Results for crystals of three elements: maximum atomic spin moment and band gap on the k-point mesh

For 12 crystals of three elements we compute the maximum atomic spin moment and band gap on the k-point mesh with r2SCAN in VASP. The table gives the values. We first relax all structures with PBE+U and then run the calculations on them. A gap below 0.1 eV counts as zero. Unlike the other columns, the mean atomic mass results from the formula alone.

```
crystal              max. spin moment of an atom (μB)  mean atomic mass (u)  gap on the k-point mesh (eV)
V2Cd4O7 (Cmce)                                   1.76                    51                           0.0
MnCo2O5 (C2/c)                                   2.84                    32                           0.3
CaV2F10 (C2)                                     0.96                    26                           0.9
Ba3Mn2O6 (R-3c)                                  4.43                    56                           1.5
Rb3Mn2F9 (P6_3/mmc)                              3.77                    38                           0.1
Cs2Fe2O3 (I2_13)                                 3.46                    61                           1.8
FeNO4 (Cmcm)                                     4.11                    22                           0.8
K2Mn2F7 (Imma)                                   4.51                    29                           0.0
Cs2MnO3 (Cmce)                                   2.84                    61                           0.7
V2AgO4 (Pmma)                                    1.74                    39                           0.0
Mn7CdO12 (Im-3)                                  3.89                    34                           0.0
Zr3MnO8 (Fmm2)                                   2.93                    38                           1.8
```

Comparing the band gap on the k-point mesh with the mean atomic mass, we see no consistent pattern.